**Surface energy and minimum direct gap for a set of films that contain oxygen**

Listed here are surface energy and minimum direct gap for 15 films that contain oxygen. They were obtained from calculations with Quantum ESPRESSO at the PBE level.

| crystal | crystal structure | film | surface energy (J/m²) | minimum direct gap (eV) |
|---|---|---|---|---|
| Cs6IClO2(11-20) | P-6m2 | 16.2 Å | 0.059 | 1.250 |
| ZnO(11-20) | wurtzite | 9.9 Å | 0.881 | 1.282 |
| ScInCdO4(11-20) | R3m | 5.2 Å | 0.977 | 1.363 |
| LaCuSO(100) | P4/nmm | 6.0 Å | 0.742 | 1.419 |
| TaSi2BiO8(100) | I-4m2 | 3.4 Å | 0.662 | 1.750 |
| GeO2(100) | rutile | 9.0 Å | 0.802 | 1.935 |
| ScInO3(11-20) | R3c | 8.2 Å | 1.238 | 2.000 |
| Cs2HgO2(110) | I4/mmm | 12.8 Å | 0.101 | 2.111 |
| CaV2O6(110) | C2/m | 10.4 Å | 0.419 | 2.532 |
| NaYO2(11-20) | R-3m | 3.4 Å | 1.093 | 2.604 |
| BaLaGaO4(100) | I4mm | 4.0 Å | 0.664 | 2.617 |
| TiO2(001) | Pnma | 18.1 Å | 0.738 | 2.691 |
| WO3(100) | P4/ncc | 5.3 Å | 0.721 | 2.750 |
| ZrO2(100) | P4_2/nmc | 16.3 Å | 1.085 | 3.449 |
| ZrHfO4(110) | I4_1/a | 3.6 Å | 0.809 | 3.817 |

Within this set, the minimum direct gap does not follow the surface energy in any evident way. GeO2(100) and ZrHfO4(110) have nearly the same surface energy (0.802 J/m² and 0.809 J/m²) but clearly different minimum direct gaps (1.935 eV and 3.817 eV). In this table the surface energy is highest for ScInO3(11-20) and lowest for Cs6IClO2(11-20), with values of 1.238 J/m² and 0.059 J/m².